### Calculated minimum optical phonon frequency, Poisson's ratio and maximum zone-centre phonon frequency without LO shift of crystals that contain oxygen

Listed are 16 crystals that contain oxygen together with their minimum optical phonon frequency, Poisson's ratio and maximum zone-centre phonon frequency without LO shift. The values were calculated in SevenNet 0.13.0 with SevenNet-l3i5.

```
crystal    structure  min. optical phonon at Γ (cm⁻¹)  Poisson's ratio  max. phonon at Γ, no LO shift (cm⁻¹)
MgAl4SnO8      F-43m                              154            0.415                                 696.0
Zn4CdGeO6         Cm                               53            0.395                                 541.6
NaNb2AgO6         R3                               62            0.395                                 868.9
Hf2TiNbO8         Cm                               64            0.390                                 742.4
HfNbO4        I4_1md                               68            0.353                                 691.9
NaO3          I4/mcm                               75            0.343                                1080.2
CuBiO3          R-3c                             −187            0.331                                 496.9
Sr2NbRuO6     P4/mmm                               73            0.321                                 719.2
ZnIn2GeO6        R-3                              104            0.304                                 643.7
NbAlPb2O6      Fm-3m                              −33            0.299                                 781.5
SrCaZr2O6       Imm2                               23            0.294                                 766.7
HfSiGe2O8       Pmmm                               83            0.276                                 881.4
Ba2TiTaO6      Fm-3m                              110            0.267                                 660.9
Ba2NbInO6     P4/mmm                             −221            0.260                                 712.1
Ba2TiSnO6      Fm-3m                              116            0.244                                 726.8
Li6SbAsO8         P2                              131            0.242                                 702.5
```

No consistent relation between the Poisson's ratio and the minimum optical phonon frequency can be seen in these data. Of the crystals listed, 3 contain barium. Their Poisson's ratio averages 0.257, while the remaining crystals average 0.335. Negative entries in this table of phonon frequencies represent imaginary frequencies. Where such a value appears, the structure is not stable in the form considered.